### Calculated layer spacing, density of states near the Fermi level and mean nearest-neighbour distance for sheets that contain sulfur

The layer spacing, density of states near the Fermi level and mean nearest-neighbour distance shown here were calculated for 7 sheets that contain sulfur with SIESTA 5.4.2 at the vdW-DF-cx level.

```
crystal                    form  layer spacing (Å)  DOS within 0.2 eV of the Fermi level (states/eV per atom)  mean nearest-neighbour distance (Å)
TiS2      turned 180°, S over S              6.256                                                      0.133                                2.422
Nb2PdS6                2 layers              5.757                                                      0.164                                2.413
Al2CuS4                2 layers             11.977                                                      0.332                                2.285
SnTeS                  4 layers              6.226                                                      0.348                                2.772
VSnS4                  2 layers              5.523                                                      0.384                                2.394
VWMoS6                 2 layers              5.907                                                      0.426                                2.381
TaWTe2S2               2 layers              6.336                                                      0.702                                2.547
```

The density of states near the Fermi level ranges from 0.133 states/eV per atom for TiS2 to 0.702 states/eV per atom for TaWTe2S2. Knowing the layer spacing of a crystal in this table says little about its density of states near the Fermi level. Similar layer spacing does not mean similar density of states near the Fermi level: SnTeS and TaWTe2S2 have layer spacings of 6.226 Å and 6.336 Å, yet densities of states near the Fermi level of 0.348 states/eV per atom and 0.702 states/eV per atom.